Listed in the table are the layer spacing and mean nearest-neighbour distance of 6 sheets that contain carbon, computed with PBE+D3(BJ) using the VASP code.

```
crystal,form,layer spacing (Å),mean nearest-neighbour distance (Å)
Ge2CO2,3 layers,6.229,1.8464
GaCBr,"parallel, Br over Br",10.624,2.0731
V2CO2,2 layers,6.316,1.8178
VSbC2,3 layers,6.911,1.9992
Nb2CS2,2 layers,8.476,2.3275
GaBiCS,3 layers,7.986,2.1383
```

- The layer spacing ranges from 6.229 Å for Ge2CO2 up to 10.624 Å for GaCBr.
- A larger mean nearest-neighbour distance and a larger layer spacing tend to go together in these crystals, even if not every crystal fits the pattern.
- Ge2CO2 and V2CO2 are an example that does not fit. Although the mean nearest-neighbour distance of Ge2CO2 is larger (1.8464 Å, versus 1.8178 Å for V2CO2), its layer spacing is smaller (6.229 Å, versus 6.316 Å).